This memo covers 9 crystals that contain nitrogen. For each one the table gives minimum direct gap, volume per atom and effective electron mass, as calculated with PBEsol in VASP.

| crystal | structure | minimum direct gap (eV) | volume per atom (Å³) | electron mass (mₑ) |
|---|---|---|---|---|
| CaAsCN | R3m | 1.46 | 20.5 | 1.39 |
| ScAl6GaN8 | C2/m | 2.83 | 8.9 | 0.64 |
| CaBe2N2 | P-3m1 | 2.84 | 9.0 | 0.61 |
| Y2AlIn2N5 | R-3m | 1.62 | 12.4 | 0.38 |
| YScIn2N4 | R3m | 1.35 | 12.6 | 0.38 |
| Sc2In2BN5 | R3m | 1.37 | 10.6 | 0.35 |
| Al4GaBN6 | Cm | 3.84 | 9.8 | 0.33 |
| ScIn3Bi2N6 | C2 | 0.51 | 13.8 | 0.30 |
| Ga5BN6 | R3 | 2.36 | 10.3 | 0.23 |

For volume per atom, the range runs from 8.9 Å³ for ScAl6GaN8 up to 20.5 Å³ for CaAsCN. Sorting by minimum direct gap mostly sorts by volume per atom in reverse: crystals with a larger minimum direct gap generally show a smaller volume per atom. The trend breaks for CaAsCN and YScIn2N4. With 1.46 eV against 1.35 eV, the minimum direct gap of CaAsCN is larger, while its volume per atom of 20.5 Å³ is larger than the 12.6 Å³ of YScIn2N4. Taking the 3 crystals that contain gallium as one group, their mean volume per atom is 9.7 Å³, while the rest of the table averages 13.2 Å³.